Using SIESTA 5.4.2 with PBEsol, we calculated the volume per atom, density of states near the Fermi level and formation energy of 15 crystals of space group Imm2. The table summarizes the values. The mean atomic mass in the table is not a result of the calculations. It follows directly from the formula.

```
crystal      mean atomic mass (u)  volume per atom (Å³)  DOS within 0.2 eV of the Fermi level (states/eV per atom)  formation energy (eV/atom)
SiGeSn                       73.1                  25.7                                                        0.1                        0.09
Si3Ge4Sn2C                   62.4                  21.6                                                        0.1                        0.29
BaSrCuO3                     56.1                  15.6                                                        0.1                       −2.19
GeSnPb                      132.8                  33.3                                                        0.1                        0.17
Cu2GeSe3                     72.8                  22.0                                                        0.2                       −0.15
GeSn8C                      103.4                  29.7                                                        0.2                        0.35
SrZn2Si2                     54.9                  18.7                                                        0.2                       −0.28
BaZn2Si2                     64.9                  19.9                                                        0.2                       −0.29
CaZn2Si2                     45.4                  17.6                                                        0.2                       −0.27
Zn2SnTeSe2                   89.2                  22.7                                                        0.3                       −0.32
KYNiO3                       39.1                  12.7                                                        0.3                       −2.16
GeSnC                        67.8                  17.5                                                        0.3                        0.61
TiTa3WC5                     83.5                  10.6                                                        0.3                       −0.64
GePb8C                      174.2                  34.4                                                        0.4                        0.68
Hf2CoPd2Si4                  82.3                  16.5                                                        0.5                       −0.38
```

The formation energy and the volume per atom mostly move in the same direction. A crystal with a higher formation energy usually also has a larger volume per atom. Comparing GeSnC with Zn2SnTeSe2 shows an exception. The formation energy of GeSnC is higher (0.61 eV/atom against −0.32 eV/atom), while its volume per atom is smaller (17.5 Å³ against 22.7 Å³).